### Phosphorus vacancies: outward shift of the neighbours and defect formation energy

Table of outward shift of the neighbours and defect formation energy for 9 phosphorus vacancies. The calculations were done in VASP with PBE.

```json
[
  {"crystal": "AlGa2In2P5", "crystal structure": "R3m", "defect": "P vacancy (next to 1 Al and 3 In), cell of 29 atoms", "mean outward shift of neighbours (Å)": -0.3, "defect formation energy (eV)": 2.30},
  {"crystal": "CaGa2P2", "crystal structure": "P6_3/mmc", "defect": "P vacancy, cell of 29 atoms", "mean outward shift of neighbours (Å)": -0.2, "defect formation energy (eV)": 2.83},
  {"crystal": "Al2InP3", "crystal structure": "Pmm2", "defect": "P vacancy (site 3 of 4), cell of 23 atoms", "mean outward shift of neighbours (Å)": -0.2, "defect formation energy (eV)": 3.47},
  {"crystal": "AlIn3AsP3", "crystal structure": "R3m", "defect": "P vacancy, cell of 31 atoms", "mean outward shift of neighbours (Å)": -0.2, "defect formation energy (eV)": 2.67},
  {"crystal": "AlGa3AsP3", "crystal structure": "R3m", "defect": "P vacancy (site 2 of 3), cell of 31 atoms", "mean outward shift of neighbours (Å)": -0.1, "defect formation energy (eV)": 3.04},
  {"crystal": "Ca3Ag3AsP2", "crystal structure": "P-6", "defect": "P vacancy (next to 3 Ag and 6 Ca), cell of 26 atoms", "mean outward shift of neighbours (Å)": 0.0, "defect formation energy (eV)": 3.20},
  {"crystal": "Ta2Nb2AsP3", "crystal structure": "Cm", "defect": "P vacancy (site 3 of 3), cell of 23 atoms", "mean outward shift of neighbours (Å)": 0.0, "defect formation energy (eV)": 4.37},
  {"crystal": "InBSbP", "crystal structure": "R3m", "defect": "P vacancy, cell of 27 atoms", "mean outward shift of neighbours (Å)": 0.1, "defect formation energy (eV)": 1.71},
  {"crystal": "KYPt2P2", "crystal structure": "Pmm2", "defect": "P vacancy (site 1 of 2), cell of 23 atoms", "mean outward shift of neighbours (Å)": 0.4, "defect formation energy (eV)": 1.86}
]
```

The P vacancy in KYPt2P2 comes out with the largest outward shift of the neighbours, 0.4 Å. The smallest outward shift of the neighbours belongs to the P vacancy in AlGa2In2P5, at -0.3 Å. We see no clear connection between defect formation energy and outward shift of the neighbours for these crystals. Splitting the table: the 4 crystals that contain aluminium average -0.2 Å in outward shift of the neighbours, the rest 0.1 Å.

Defect energies are for neutral defects, with atoms exchanged with the pure elements.